## Young's moduli of crystals that contain aluminium

For 8 crystals that contain aluminium, the table gives the Young's moduli as calculated with rVV10 using the unnamed code. Unlike the other columns, the mean atomic mass follows directly from the formula.

```
crystal      structure  mean atomic mass (u)  Young's modulus (GPa)
AlGa2InO6           Cm                 37.72                    118
AlN              P-6m2                 20.49                    124
Al2Cd2Se5        P-3m1                 74.85                     46
Al4TeSeS2         P3m1                 47.33                     45
ZnAlGaSiAs4        I-4                 61.23                     99
ZnAl2SiAs4       I-42m                 55.89                    100
AlB5N6           P-62m                 13.76                    180
Al5BN6           P-62m                 19.15                    121
```

Where the Young's modulus is higher, the mean atomic mass is usually lower. One exception is ZnAlGaSiAs4. It has a higher Young's modulus than Al4TeSeS2, 99 GPa against 45 GPa, but a higher mean atomic mass, 61.23 u against 47.33 u. The Young's modulus ranges from 45 GPa for Al4TeSeS2 to 180 GPa for AlB5N6.